The following data cover 15 crystals that contain phosphorus. For each, the table gives the elastic constant C12, elastic constant C33, effective hole mass and shear modulus, calculated with PBE in VASP.

<table>
<tr><th>crystal</th><th>C12 (GPa)</th><th>C33 (GPa)</th><th>hole mass (mₑ)</th><th>shear modulus (GPa)</th></tr>
<tr><td>Al3AsP2 (I-4m2)</td><td>30.06</td><td>117.3</td><td>0.3</td><td>44.6</td></tr>
<tr><td>Ga5InAs3P3 (P3m1)</td><td>37.56</td><td>138.9</td><td>0.1</td><td>41.5</td></tr>
<tr><td>Al4InAs2P3 (R3m)</td><td>44.50</td><td>142.3</td><td>0.3</td><td>40.2</td></tr>
<tr><td>Al4SbAs2P (P3m1)</td><td>41.86</td><td>136.9</td><td>0.3</td><td>36.4</td></tr>
<tr><td>Al2Ga3As4P (R3m)</td><td>38.35</td><td>137.2</td><td>0.1</td><td>41.8</td></tr>
<tr><td>Mg4PI5 (P-62m)</td><td>22.89</td><td>45.9</td><td>1.0</td><td>7.8</td></tr>
<tr><td>AlInP2 (P3m1)</td><td>47.86</td><td>146.3</td><td>0.3</td><td>37.1</td></tr>
<tr><td>Ca6AsPCl6 (P4/mmm)</td><td>13.85</td><td>89.3</td><td>0.4</td><td>26.1</td></tr>
<tr><td>Ca6BiPCl6 (P4/mmm)</td><td>12.03</td><td>78.7</td><td>0.4</td><td>22.6</td></tr>
<tr><td>Al2GaAs2P (I-4m2)</td><td>25.68</td><td>107.7</td><td>0.2</td><td>42.6</td></tr>
<tr><td>KBa4P3O (I4/mcm)</td><td>13.23</td><td>64.9</td><td>0.8</td><td>18.3</td></tr>
<tr><td>InP (R-3m)</td><td>31.28</td><td>128.8</td><td>0.1</td><td>29.9</td></tr>
<tr><td>B2PN (R3m)</td><td>99.34</td><td>599.8</td><td>0.3</td><td>183.0</td></tr>
<tr><td>SrMg2P2 (P-3m1)</td><td>32.16</td><td>99.4</td><td>0.3</td><td>41.0</td></tr>
<tr><td>Ga2In3AsP4 (R3m)</td><td>37.66</td><td>126.3</td><td>0.1</td><td>35.2</td></tr>
</table>

The highest elastic constant C12 in the table belongs to B2PN (99.34 GPa). The lowest elastic constant C12 belongs to Ca6BiPCl6 (12.03 GPa). As a rule, crystals with a higher elastic constant C12 also have a higher elastic constant C33, though the tendency is not strict. Al4SbAs2P and Ga5InAs3P3 show an exception. The elastic constant C12 is higher for Al4SbAs2P (41.86 GPa, against 37.56 GPa for Ga5InAs3P3), yet the elastic constant C33 of Al4SbAs2P is lower: 136.9 GPa against 138.9 GPa. Comparing Mg4PI5 with Ca6BiPCl6 gives one more exception: Mg4PI5 has a higher elastic constant C12, 22.89 GPa against 12.03 GPa, yet a lower elastic constant C33, 45.9 GPa against 78.7 GPa.